### Computed surface energy and mean nearest-neighbour distance of films with (11-20) faces

Here you will find calculated values of the surface energy and mean nearest-neighbour distance for 13 films with (11-20) faces. The calculations were done with MACE-MPA-0 in MACE.

```
crystal	crystal structure	film	surface energy (J/m²)	mean nearest-neighbour distance (Å)
YZnPO(11-20)	R-3m	5.8 Å	0.95	2.2843
TiSiC2(11-20)	P6_3mc	8.0 Å	1.83	1.8784
CuPt(11-20)	R-3m	5.4 Å	1.82	2.5839
CoPdSeO(11-20)	R3m	7.9 Å	0.35	2.0748
InCuO2(11-20)	P3m1	7.0 Å	0.54	2.0075
Mg4CdS5(11-20)	R3m	6.1 Å	0.55	2.4120
Hf4N3(11-20)	R3m	4.8 Å	2.09	2.1077
LiInAsCl(11-20)	R3m	4.2 Å	0.37	2.4226
CoPtSi4(11-20)	R-3m	3.9 Å	1.35	2.3279
MgSnAs2(11-20)	R3m	4.3 Å	0.42	2.5933
TaN(11-20)	WC type	7.4 Å	2.68	2.1322
ScInO3(11-20)	R3m	3.4 Å	0.91	2.0461
CuScO2(11-20)	P6_3/mmc	6.4 Å	0.97	1.8799
```

The surface energy does not follow the mean nearest-neighbour distance in any clear way here. With a mean nearest-neighbour distance of 2.5839 Å for CuPt(11-20) and 2.5933 Å for MgSnAs2(11-20), the two are close in this respect. Their surface energy, however, differs clearly, at 1.82 J/m² against 0.42 J/m².